### Formation energy, mean nearest-neighbour distance, density and minimum direct gap across crystals that contain oxygen, calculated values

I ran r2SCAN calculations in the unnamed code for 8 crystals that contain oxygen and collected their formation energy, mean nearest-neighbour distance, density and minimum direct gap in the table below.

<table>
<tr><th>crystal</th><th>structure</th><th>formation energy (eV/atom)</th><th>mean nearest-neighbour distance (Å)</th><th>density (g/cm³)</th><th>minimum direct gap (eV)</th></tr>
<tr><td>LiCu7O4</td><td>C2/m</td><td>−0.66</td><td>1.8284</td><td>5.65</td><td>1.129</td></tr>
<tr><td>TiZnO3</td><td>R-3</td><td>−2.66</td><td>1.9005</td><td>5.20</td><td>3.506</td></tr>
<tr><td>Mg3Zn2CdO6</td><td>P31m</td><td>−2.17</td><td>1.9883</td><td>4.57</td><td>1.834</td></tr>
<tr><td>LiTaTeO6</td><td>Imma</td><td>−2.00</td><td>1.9896</td><td>5.11</td><td>3.699</td></tr>
<tr><td>SrGeO3</td><td>P6_3mc</td><td>−2.35</td><td>2.0325</td><td>5.27</td><td>4.153</td></tr>
<tr><td>Na2PbO2</td><td>P2_12_12_1</td><td>−1.41</td><td>2.2128</td><td>5.68</td><td>2.811</td></tr>
<tr><td>BaCe2SnO6</td><td>R3</td><td>−2.97</td><td>2.2499</td><td>6.06</td><td>1.570</td></tr>
<tr><td>LaYO3</td><td>P3m1</td><td>−3.73</td><td>2.3276</td><td>6.10</td><td>4.877</td></tr>
</table>

I find the largest mean nearest-neighbour distance for LaYO3, 2.3276 Å, and the smallest mean nearest-neighbour distance for LiCu7O4, 1.8284 Å. Sorting the table by mean nearest-neighbour distance puts most crystals in a similar order by density, so a larger mean nearest-neighbour distance usually means a higher density. I find that LiTaTeO6 and LiCu7O4 break the tendency. LiTaTeO6 has the larger mean nearest-neighbour distance (1.9896 Å to 1.8284 Å), while its density, 5.11 g/cm³, is lower than that of LiCu7O4, 5.65 g/cm³.